### Results for crystals that contain gallium: density and volume per atom

In the table that follows, 11 crystals that contain gallium are listed together with their density and volume per atom. These values were not measured but calculated, with PBE in VASP. The column with the mean atomic mass did not come from the calculations but from the formulas.

\begin{tabular}{lrrrr}
\hline
crystal & structure & density (g/cm³) & volume per atom (Å³) & mean atomic mass (u) \\
\hline
Be4Ga2C & P4mm & 3.161 & 14.07 & 27 \\
Ga2SeS3 & P4mm & 3.943 & 22.08 & 52 \\
Ga2GeO3 & P4/mmm & 3.994 & 18.02 & 43 \\
GaIn3SbN & P-6m2 & 4.143 & 36.74 & 92 \\
GaAs4 & P6/mmm & 4.352 & 28.19 & 74 \\
GaIn2P3 & I-4m2 & 4.430 & 24.51 & 65 \\
GaC2 & P4/nmm & 4.704 & 11.03 & 31 \\
Ga3InP4 & Cmmm & 5.102 & 18.22 & 56 \\
Sc2GaAs3 & R-3m & 5.147 & 20.67 & 64 \\
Ga3H & P6\_3/mmc & 5.504 & 15.85 & 53 \\
ZrGa3Ag & Pm-3m & 6.021 & 22.52 & 82 \\
\hline
\end{tabular}

Where the volume per atom was larger, the mean atomic mass was mostly higher too. One exception was Ga2SeS3: its volume per atom was larger than that of Ga3InP4 (22.08 Å³ against 18.22 Å³), yet its mean atomic mass, 52 u, was lower than the 56 u of Ga3InP4. The 3 crystals that contain indium had a mean volume per atom of 26.49 Å³, the others one of 19.05 Å³. Although Ga2SeS3 and ZrGa3Ag hardly differed in volume per atom (22.08 Å³ against 22.52 Å³), they differed clearly in mean atomic mass, which was 52 u for Ga2SeS3 and 82 u for ZrGa3Ag. The largest volume per atom in the table was that of GaIn3SbN, 36.74 Å³, and the smallest was that of GaC2, 11.03 Å³.